Crystals of three elements and their calculated formation energy and mean nearest-neighbour distance

For 10 crystals of three elements, the following table gives the formation energy and mean nearest-neighbour distance as calculated with r2SCAN+rVV10 in the unnamed code. The mean atomic mass in the table is not a result of the calculations but follows from the formula.

```
crystal            mean atomic mass (u)  formation energy (eV/atom)  mean nearest-neighbour distance (Å)
ZnWO4 (C2/c)                       52.2                     −2.1166                               1.8409
ZnMoO4 (P2/c)                      37.6                     −2.0347                               1.8492
W3Te5S (Cm)                       135.7                     −0.2130                               2.5819
InAuO2 (P6_3/mmc)                  85.9                     −1.1986                               2.0767
V2GaC (R-3m)                       45.9                     −0.5457                               2.1804
Ge2CO6 (C222)                      28.1                     −1.3784                               1.5325
AlRh2W (P4/mmm)                   104.2                     −0.6389                               2.6007
B3PN2 (Cmcm)                       15.2                     −0.6727                               1.5346
TaWC (P3m1)                       125.6                     −0.3991                               2.1406
W3MoO12 (P4)                       52.5                     −2.2575                               1.8115
```

W3Te5S has the highest formation energy in the table, −0.2130 eV/atom, and W3MoO12 has the lowest, −2.2575 eV/atom. In most cases, a crystal with a larger mean nearest-neighbour distance also has a higher formation energy.

ZnMoO4 and B3PN2 go against this tendency: ZnMoO4 has the larger mean nearest-neighbour distance (1.8492 Å against 1.5346 Å), yet its formation energy is lower (−2.0347 eV/atom against −0.6727 eV/atom). The 5 crystals that contain oxygen have a mean formation energy of −1.7972 eV/atom, the others a mean of −0.4939 eV/atom.